Table of band gaps for crystals of space group I-4

Using VASP 6.6.1 with LDA, the band gaps were computed for 17 crystals of space group I-4. The table below summarises the results. Before these calculations, the structures had been relaxed using r2SCAN. The mean atomic mass did not come from the calculations. It was obtained directly from the formula of each crystal.

\begin{tabular}{lrr}
\hline
crystal & band gap (eV) & mean atomic mass (u) \\
\hline
ZrSnSe4 & 0.8 & 88 \\
Ga2HgSe4 & 0.8 & 94 \\
BaMgZrHfO6 & 3.8 & 53 \\
ZnCu2GeSe4 & 0.0 & 73 \\
ZnCu2PbSe4 & 0.0 & 89 \\
BaZrHfSnO6 & 2.7 & 62 \\
Mg2GeSnAs4 & 0.5 & 67 \\
Ag2AsPN4 & 1.3 & 47 \\
Cu2GePbS4 & 0.6 & 67 \\
ZnIn2S4 & 1.4 & 60 \\
Cu2ZnSnSe4 & 0.0 & 78 \\
HfSi4C5 & 1.8 & 35 \\
MgCdPb2N4 & 0.0 & 76 \\
MgCdPb2P4 & 0.0 & 84 \\
CdCu2SnTe4 & 0.0 & 109 \\
CaMgSi2P4 & 1.2 & 31 \\
ZnIn2Se4 & 0.9 & 87 \\
\hline
\end{tabular}

Crystals with a larger band gap tended to have a lower mean atomic mass. This tendency did not hold for Ga2HgSe4 and ZnCu2GeSe4. Although Ga2HgSe4 had the larger band gap (0.8 eV against 0.0 eV), its mean atomic mass of 94 u was higher than the 73 u of ZnCu2GeSe4.

The tendency was likewise broken by ZrSnSe4 relative to MgCdPb2N4. With 0.8 eV, the band gap of ZrSnSe4 was larger than the 0.0 eV of MgCdPb2N4, whereas the mean atomic mass of ZrSnSe4 was higher, at 88 u compared with 76 u. For the 3 crystals in the table that contain hafnium, the band gap averaged 2.8 eV. The remaining crystals averaged 0.5 eV.